### Minimum direct gap, effective electron mass and mean nearest-neighbour distance for a set of crystals of space group P3m1

In this exercise we work with 16 crystals of space group P3m1, whose minimum direct gap, effective electron mass and mean nearest-neighbour distance were computed at the r2SCAN+rVV10 level in VASP.

| crystal | minimum direct gap (eV) | electron mass (mₑ) | mean nearest-neighbour distance (Å) |
|---|---|---|---|
| ScGe2SbTe5 | 0.414 | 0.33 | 2.92 |
| ScAl4GaN6 | 3.387 | 1.02 | 1.91 |
| ZrSeS | 1.559 | 0.62 | 2.61 |
| W2MoS6 | 1.581 | 0.65 | 2.41 |
| ScGeBi3Se7 | 0.919 | 0.20 | 2.80 |
| ZrSnSe3S | 1.275 | 0.43 | 2.66 |
| LaScO3 | 4.194 | 1.02 | 2.19 |
| HfSnS4 | 2.114 | 0.56 | 2.55 |
| GaBN2 | 1.115 | 0.38 | 1.69 |
| Al2SbAs | 0.748 | 0.14 | 2.52 |
| ScGeBi3S7 | 1.159 | 0.25 | 2.68 |
| ScGe2BiTe5 | 0.716 | 0.27 | 2.94 |
| YAlO3 | 3.799 | 0.41 | 1.96 |
| ScGeBi3Te7 | 1.051 | 0.23 | 3.00 |
| ZrHfS4 | 1.880 | 0.72 | 2.55 |
| PtSn3SeS7 | 1.518 | 0.49 | 2.54 |

Along ScGeBi3S7 0.25 mₑ, ScGeBi3Se7 0.20 mₑ, ScGeBi3Te7 0.23 mₑ, where one element moves down its group, the effective electron mass does not change steadily in one direction. As a rule, though not without exceptions, a larger minimum direct gap goes together with a larger effective electron mass in this table. Against the tendency, YAlO3 combines a larger minimum direct gap than ZrSeS (3.799 eV against 1.559 eV) with an effective electron mass that is smaller (0.41 mₑ against 0.62 mₑ). Turning to ScGeBi3Se7 and ScGe2SbTe5, we meet another exception. The minimum direct gap is larger for ScGeBi3Se7 (0.919 eV) than for ScGe2SbTe5 (0.414 eV), yet the effective electron mass of ScGeBi3Se7 is smaller, at 0.20 mₑ compared with 0.33 mₑ for ScGe2SbTe5.